# Substitution energy and distance to the site's neighbours computed for point defects in crystals that contain boron

Below you will find 7 point defects in crystals that contain boron, each with its substitution energy and distance to the site's neighbours as calculated in VASP 6.6.1 with r2SCAN.

| crystal | crystal structure | defect | substitution energy (eV) | mean distance to neighbours (Å) |
|---|---|---|---|---|
| Nb3B2 | P4/mbm | Ta-doped, cell of 30 atoms | 0.0 | 2.4633 |
| KBe2BO3F2 | R32 | Rb-doped, cell of 36 atoms | 0.0 | 2.8228 |
| AlBP2 | P3m1 | Ge-doped, cell of 36 atoms | 0.3 | 2.4520 |
| LiRhB2 | P-6m2 | P-doped, cell of 24 atoms | 1.0 | 1.7779 |
| AgBC4N4 | P-43m | Se-doped, cell of 40 atoms | 2.9 | 1.6904 |
| YB6 | Pm-3m | Ga-doped, cell of 28 atoms | 3.4 | 2.0039 |
| WB2 | P6_3/mmc | P-doped, cell of 48 atoms | 4.7 | 1.8634 |

As a rough guide, the crystals whose substitution energy is higher are mostly the ones whose distance to the site's neighbours is smaller. Compare Ga-doped YB6 with P-doped LiRhB2: the substitution energy is 3.4 eV for Ga-doped YB6 and 1.0 eV for P-doped LiRhB2, so Ga-doped YB6 has the higher substitution energy. Even so, its distance to the site's neighbours of 2.0039 Å is larger than the 1.7779 Å of P-doped LiRhB2. P-doped WB2 and Se-doped AgBC4N4 go against the trend as well. The substitution energy of P-doped WB2 is higher (4.7 eV compared with 2.9 eV), but its distance to the site's neighbours (1.8634 Å) is larger than that of Se-doped AgBC4N4 (1.6904 Å). All defects here are neutral. Their energies are for atoms exchanged with the pure elements.